# Calculated change in volume per atom and distance to the site's neighbours for point defects in crystals that contain nitrogen

Here is a table of 10 point defects in crystals that contain nitrogen with their change in volume per atom and distance to the site's neighbours, all calculated with MACE-MPA-0+D3(BJ) in MACE.

\begin{tabular}{lrrrr}
\hline
crystal & crystal structure & defect & change in volume (\%) & mean distance to neighbours (Å) \\
\hline
Si3N4 & P31c & Ce-doped, cell of 28 atoms & 4.61 & 2.15 \\
Sr2IN & R-3m & S-doped, cell of 28 atoms & 2.62 & 2.90 \\
InAlN2 & P3m1 & O-doped, cell of 36 atoms & 0.48 & 2.11 \\
ScAlGa2N4 & P-42m & Sn-doped, cell of 32 atoms & 1.84 & 2.09 \\
YGa4InN6 & P3m1 & O-doped, cell of 36 atoms & 0.76 & 2.15 \\
Al2B3PN4 & Imm2 & 16.7\% Si & 3.82 & 1.79 \\
Hf3Si3N8 & R3 & Ge-doped, cell of 28 atoms & 4.02 & 2.14 \\
Al3B5N8 & Cm & C-doped, cell of 32 atoms & 0.96 & 1.57 \\
Y2Sc2InN5 & R-3m & 20\% Se & 11.71 & 2.71 \\
AlB3N4 & Cm & 12.5\% Si & 17.69 & 2.01 \\
\hline
\end{tabular}

In this table there is no clear relation between the distance to the site's neighbours and the change in volume per atom. The largest change in volume per atom in the table belongs to AlB3N4 with 12.5% Si (17.69 %), and the smallest to O-doped InAlN2 (0.48 %).